# Band gaps of crystals of four elements

GPAW calculations with PBE give the band gaps listed here for 10 crystals of four elements. Atomic positions and cells were first relaxed with PBEsol. Mean atomic mass is fixed by the formula, so it is not a result of these calculations.

```
crystal,mean atomic mass (u),band gap (eV)
CrPb2TeSe2 (P3m1),125,0.0
Pd3Pt2IrGe3 (Pm),124,0.0
YGaRu3Bi (P-6m2),112,0.0
MnFePdPt (Pmmm),103,0.0
PbBiClO2 (Cmcm),97,2.0
LiIn2AgSe4 (I-4),83,0.9
ZrHfPb2O6 (I4mm),78,2.2
Zr2HfCN2 (P3m1),67,0.0
Al2Ga3InN6 (P3m1),38,1.1
BaSnP2O8 (P-3m1),37,3.5
```

Averaged over the 3 crystals that contain oxygen, the band gap is 2.6 eV. The remaining crystals average 0.3 eV. The mean atomic mass and the band gap tend to move in opposite directions: a higher mean atomic mass mostly comes with a smaller band gap. An exception: PbBiClO2 has a higher mean atomic mass than Zr2HfCN2 (97 u against 67 u), while its band gap is larger (2.0 eV against 0.0 eV). A further exception: ZrHfPb2O6 has a higher mean atomic mass than Al2Ga3InN6, 78 u against 38 u, but its band gap is larger, 2.2 eV against 1.1 eV. Measured band gaps are usually larger than those calculated with PBE.